### Shortest interatomic distances across crystals that contain iron

Below are calculated shortest interatomic distances for 8 crystals that contain iron. Method: r2SCAN, program: the unnamed code. Mean atomic mass comes from the formula alone, not from the calculations.

| crystal | shortest distance (Å) | mean atomic mass (u) |
|---|---|---|
| FeI3 (ReO3 type) | 2.78 | 109 |
| FeBr3 (ReO3 type) | 2.55 | 74 |
| FeGe2 (I4/mcm) | 2.46 | 67 |
| FeGe (P6/mmm) | 2.50 | 64 |
| FeCo (CsCl type) | 2.46 | 57 |
| FeSi (P2_13) | 2.26 | 42 |
| FeS2 (Pnnm) | 2.22 | 40 |
| Mg2FeH6 (Fm-3m) | 1.54 | 12 |

As a rule, though with exceptions, the mean atomic mass is higher where the shortest interatomic distance is larger. FeGe and FeGe2 go against this. FeGe has the larger shortest interatomic distance of the two (2.50 Å against 2.46 Å), yet its mean atomic mass is lower: 64 u against 67 u. The largest shortest interatomic distance belongs to FeI3 (2.78 Å), the smallest to Mg2FeH6 (1.54 Å).